## Maximum atomic spin moment, density of states near the Fermi level and Fermi velocity, computed for crystals of three elements

Listed here are 15 crystals of three elements with their maximum atomic spin moment, density of states near the Fermi level and Fermi velocity. The values come from calculations with LDA, run in SIESTA. All structures were first relaxed with PBE. The mean atomic mass is not a calculated result. It follows from the chemical formula.

| crystal | structure | mean atomic mass (u) | max. spin moment of an atom (μB) | DOS within 0.2 eV of the Fermi level (states/eV per atom) | mean Fermi velocity (×10⁵ m/s) |
|---|---|---|---|---|---|
| Ni2AuIr | Pmmm | 126.6 | 0.0 | 1.6 | 1.9 |
| Ni2PdPt | I4/mmm | 104.7 | 0.8 | 1.6 | 2.4 |
| CoNiPt | Imm2 | 104.2 | 1.8 | 1.0 | 3.0 |
| FeNiPt | P3m1 | 103.2 | 2.8 | 0.9 | 3.9 |
| Co2IrRu | P4/mmm | 102.8 | 0.6 | 1.5 | 3.6 |
| Fe2PdIr | P4/mmm | 102.6 | 2.6 | 1.2 | 3.0 |
| CoCu2Pt | Cmmm | 95.3 | 1.8 | 1.2 | 2.5 |
| Fe2CoPd | P4/mmm | 69.3 | 2.8 | 0.8 | 3.2 |
| MnZn2Cu | P4/mmm | 62.3 | 2.8 | 0.5 | 5.1 |
| FeCoNi | P3m1 | 57.8 | 2.4 | 1.3 | 2.4 |
| AlCoCu2 | R3m | 53.3 | 0.9 | 0.7 | 3.0 |
| Ti2AlCo | R3m | 45.4 | 0.1 | 1.0 | 1.9 |
| Ti2AlCo | P4/mmm | 45.4 | 0.0 | 1.3 | 1.7 |
| TiAl2Co | I4/mmm | 40.2 | 0.7 | 0.9 | 1.8 |
| TiAl2Ni | I4/mmm | 40.1 | 0.0 | 1.1 | 2.1 |

The 4 crystals that contain iron have a mean maximum atomic spin moment of 2.6 μB. The others average 0.9 μB. A higher Fermi velocity goes, on the whole, with a larger maximum atomic spin moment. Co2IrRu runs against this tendency: its Fermi velocity of 3.6 ×10⁵ m/s is higher than that of FeCoNi (2.4 ×10⁵ m/s), yet its maximum atomic spin moment, 0.6 μB, is smaller than the 2.4 μB of FeCoNi.